### Volume per atom, density, formation energy and minimum direct gap of crystals of space group I-4m2

The table below lists the volume per atom, density, formation energy and minimum direct gap of 7 crystals of space group I-4m2. All values were calculated with PBE+D3 in SIESTA.

```
crystal	volume per atom (Å³)	density (g/cm³)	formation energy (eV/atom)	minimum direct gap (eV)
Al2BAsP2	18.32	3.0	-0.295	0.84
Zn7Se2S5	20.90	4.4	-0.747	1.92
Al2GaAsP2	21.63	3.3	-0.526	1.72
Al2InAsP2	23.31	3.6	-0.457	1.80
Mg2CdHg2S5	24.57	4.9	-0.906	1.12
AlGa4SbAs4	24.75	4.9	-0.338	0.29
Cd7Se2S5	26.48	5.0	-0.692	1.02
```

Crystals with a higher density mostly have a larger volume per atom as well, although this is a tendency and not a strict rule. Zn7Se2S5 departs from this tendency: its density is higher than that of Al2GaAsP2 (4.4 g/cm³ against 3.3 g/cm³), yet its volume per atom is smaller (20.90 Å³ against 21.63 Å³). Density can be found by dividing the mean atomic mass by the volume per atom. If the mass is given in u and the volume in Å³, the result is multiplied by 1.6605 to convert it to g/cm³. These results do not show whether each crystal can be produced in practice, and some of the structures exist only on paper.